Point defects in crystals that contain tungsten: density of states near the Fermi level, maximum shift of a host atom and outward shift of the neighbours

This covers 10 point defects in crystals that contain tungsten. The density of states near the Fermi level, maximum shift of a host atom and outward shift of the neighbours in the table were all obtained from PBE calculations in GPAW 26.7.0.

| crystal | crystal structure | defect | DOS within 0.4 eV of the Fermi level (states/eV per atom) | max. shift of a host atom (Å) | mean outward shift of neighbours (Å) |
|---|---|---|---|---|---|
| TaWMo5P7 | P3m1 | Mo vacancy (site 3 of 5), cell of 41 atoms | 0.4 | 0.074 | -0.1 |
| Al12W | Im-3 | W-on-Al antisite, cell of 26 atoms | 0.4 | 0.119 | 0.0 |
| WTe2 | – | W vacancy, sheet, cell of 35 atoms | 0.3 | 0.385 | 0.0 |
| TaWMo | P3m1 | Mo-on-Ta antisite, cell of 27 atoms | 0.5 | 0.036 | 0.0 |
| NbW2Mo2 | I4mm | W vacancy (14-fold site), cell of 24 atoms | 0.6 | 0.059 | 0.0 |
| TiTaWC3 | Amm2 | Ti vacancy (site 1 of 2), cell of 23 atoms | 0.3 | 0.138 | 0.0 |
| WMo3N4 | P-3m1 | Mo vacancy (site 1 of 2), cell of 31 atoms | 0.4 | 0.174 | 0.0 |
| Ta7W | Im-3m | Ta-on-W antisite, cell of 32 atoms | 1.2 | 0.044 | 0.0 |
| TiWC | P3m1 | Ti vacancy, cell of 26 atoms | 0.5 | 0.075 | 0.1 |
| WMo3C4 | Pmm2 | Mo vacancy (site 1 of 2), cell of 31 atoms | 0.3 | 0.113 | 0.1 |

The maximum shift of a host atom and the density of states near the Fermi level tend to move in opposite directions here. Where the maximum shift of a host atom is larger, the density of states near the Fermi level is usually lower. It doesn't hold for the Mo vacancy in WMo3N4 and the Mo vacancy in WMo3C4. With 0.174 Å against 0.113 Å, the Mo vacancy in WMo3N4 has the larger maximum shift of a host atom of the two, yet its density of states near the Fermi level (0.4 states/eV per atom) is higher than that of the Mo vacancy in WMo3C4 (0.3 states/eV per atom). The W vacancy in WTe2 has the largest maximum shift of a host atom in the table (0.385 Å), and the Mo-on-Ta antisite in TaWMo has the smallest maximum shift of a host atom (0.036 Å).